Computed densities of states near the Fermi level of crystals of space group Imm2

Calculations with r2SCAN+rVV10 in VASP 6.6.1 gave the densities of states near the Fermi level of 15 crystals of space group Imm2, which are listed in the table. Before these calculations, all structures were relaxed with r2SCAN. Unlike the other columns, the mean atomic mass came directly from the formula of each crystal.

\begin{tabular}{lrr}
\hline
crystal & mean atomic mass (u) & DOS within 0.2 eV of the Fermi level (states/eV per atom) \\
\hline
TaNbCo2Ru2 & 99.0 & 1.30 \\
TaNbAsP & 94.9 & 0.13 \\
AlIn2SbN2 & 67.7 & 0.17 \\
VWN2 & 65.7 & 0.51 \\
HfSi2SnC2 & 62.9 & 0.16 \\
NiPdPtSi6 & 58.7 & 0.27 \\
CoNiPtSi6 & 53.5 & 0.14 \\
CoNiIrSi6 & 53.2 & 0.23 \\
Zr2NbCN2 & 52.6 & 0.31 \\
NiPdRuSi6 & 48.3 & 0.23 \\
CoNiRuSi6 & 43.0 & 0.31 \\
SrCaRu2O6 & 42.6 & 0.29 \\
CoNiMoSi6 & 42.5 & 0.27 \\
NiSi2P3 & 34.6 & 0.22 \\
Si4GeC & 32.8 & 0.02 \\
\hline
\end{tabular}

TaNbCo2Ru2 came out with the highest density of states near the Fermi level (1.30 states/eV per atom), while Si4GeC had the lowest (0.02 states/eV per atom). Across these crystals, the density of states near the Fermi level and the mean atomic mass varied without any clear relation to each other. Averaged over the 3 crystals that contain niobium, the density of states near the Fermi level was 0.58 states/eV per atom. For the remaining crystals the mean was 0.24 states/eV per atom.